For 7 crystals of two elements, the Fermi velocity and maximum atomic spin moment were calculated in Elk 10.4.9 with LDA, and the table collects the results. The structures had been relaxed beforehand with PBEsol.

| crystal | structure | mean Fermi velocity (×10⁵ m/s) | max. spin moment of an atom (μB) |
|---|---|---|---|
| FePd | CsCl type | 2.61 | 2.97 |
| CrSb | NiAs type | 4.21 | 2.55 |
| ErMg | CsCl type | 0.58 | 2.34 |
| FeSe | NiAs type | 2.56 | 1.78 |
| PrN | rock salt | 0.64 | 1.67 |
| AgRu | P4/mmm | 3.73 | 0.00 |
| Fe3Ni | Cu3Au type | 2.43 | 0.00 |

FePd (2.61 ×10⁵ m/s) and FeSe (2.56 ×10⁵ m/s) were close in Fermi velocity but far apart in maximum atomic spin moment, at 2.97 μB and 1.78 μB. Across the table, the Fermi velocity gave no clear indication of the maximum atomic spin moment.